Mean nearest-neighbour distance, density and effective electron mass of crystals that contain sodium

The 14 crystals that contain sodium in this table are compared by mean nearest-neighbour distance, density and effective electron mass. The calculations used PBEsol and were run in VASP. No calculation is involved in the mean atomic mass, which follows from the composition given by the formula.

| crystal | structure | mean nearest-neighbour distance (Å) | density (g/cm³) | electron mass (mₑ) | mean atomic mass (u) |
|---|---|---|---|---|---|
| Na6ICl5 | Cmmm | 2.80 | 2.55 | 0.4 | 37 |
| NaMg4As2P | P4/mmm | 2.74 | 2.70 | 0.4 | 38 |
| NaLi2Sb | P6_3mc | 2.85 | 2.92 | 0.3 | 40 |
| CsNaH2O2 | Pm | 1.50 | 2.92 | 0.5 | 32 |
| Na2CdS2 | Ibam | 2.62 | 3.18 | 0.2 | 45 |
| Cs2NaInCl6 | Fm-3m | 2.78 | 3.54 | 0.4 | 62 |
| NaGaTeS | R3m | 2.41 | 3.55 | 0.1 | 63 |
| KNaI2O8 | R-3m | 1.93 | 3.61 | 0.6 | 37 |
| Na3Co3GeO8 | P2/m | 1.99 | 4.93 | 1.0 | 30 |
| NaSbTeSe | P2/m | 2.98 | 5.15 | 0.1 | 88 |
| KNaBi8I2O12 | Immm | 2.35 | 6.02 | 0.3 | 91 |
| NaAuBr2 | R-3m | 2.87 | 6.47 | 0.2 | 95 |
| BaNaRePbO6 | F-43m | 2.12 | 7.81 | 0.8 | 65 |
| NaLaAu4O8 | I-4 | 2.08 | 9.55 | 1.7 | 77 |

- In most of the table, where the effective electron mass is larger, the mean nearest-neighbour distance is smaller.
- Compare Na6ICl5 (effective electron mass 0.4 mₑ, mean nearest-neighbour distance 2.80 Å) with NaGaTeS (effective electron mass 0.1 mₑ, mean nearest-neighbour distance 2.41 Å). The effective electron mass is larger for Na6ICl5, but the mean nearest-neighbour distance is larger, contrary to the tendency.
- Another exception is NaLaAu4O8. Its effective electron mass of 1.7 mₑ is larger than the 0.5 mₑ of CsNaH2O2, yet its mean nearest-neighbour distance, 2.08 Å, is larger than that of CsNaH2O2 (1.50 Å).
- The mean nearest-neighbour distance ranges from 1.50 Å for CsNaH2O2 to 2.98 Å for NaSbTeSe.